Table 1 lists the minimum optical phonon frequency, Poisson's ratio, Debye temperature and Young's modulus of 10 crystals of four elements, calculated at the MACE-MPA-0 level with MACE.

| crystal | structure | min. optical phonon at Γ (cm⁻¹) | Poisson's ratio | elastic Debye temperature (K) | Young's modulus (GPa) |
|---|---|---|---|---|---|
| Li8SiSnO8 | Amm2 | 109.76 | 0.2621 | 604.12 | 117.80 |
| Ti2TaSiC2 | P3m1 | 63.70 | 0.2318 | 618.28 | 341.50 |
| ZrHfMo2O8 | C222 | 100.94 | 0.3970 | 344.89 | 98.70 |
| TiTaWN3 | P-6 | 80.18 | 0.3961 | 359.16 | 181.52 |
| AlAgSeS | I2_12_12_1 | 26.43 | 0.3620 | 224.79 | 43.63 |
| CoAgAu2Sn4 | P2/m | 20.59 | 0.3560 | 185.82 | 64.08 |
| Bi2SbTe2S | P-3m1 | 38.50 | 0.3925 | 134.10 | 32.50 |
| ScZn2PN4 | I-4 | 144.33 | 0.3050 | 557.43 | 176.60 |
| Ba2CdHgO4 | Pmn2_1 | 29.47 | 0.2736 | 248.39 | 73.40 |
| CrCoTeSe | P3m1 | 103.55 | 0.3441 | 241.50 | 70.14 |

Of all entries, Ti2TaSiC2 has the highest Young's modulus (341.50 GPa) and Bi2SbTe2S the lowest (32.50 GPa). Crystals with a higher Young's modulus tend to have a higher Debye temperature as well. One departure from this trend involves TiTaWN3 and Li8SiSnO8: although the Young's modulus of TiTaWN3 is higher (181.52 GPa versus 117.80 GPa), its Debye temperature, 359.16 K, is lower than that of Li8SiSnO8, 604.12 K.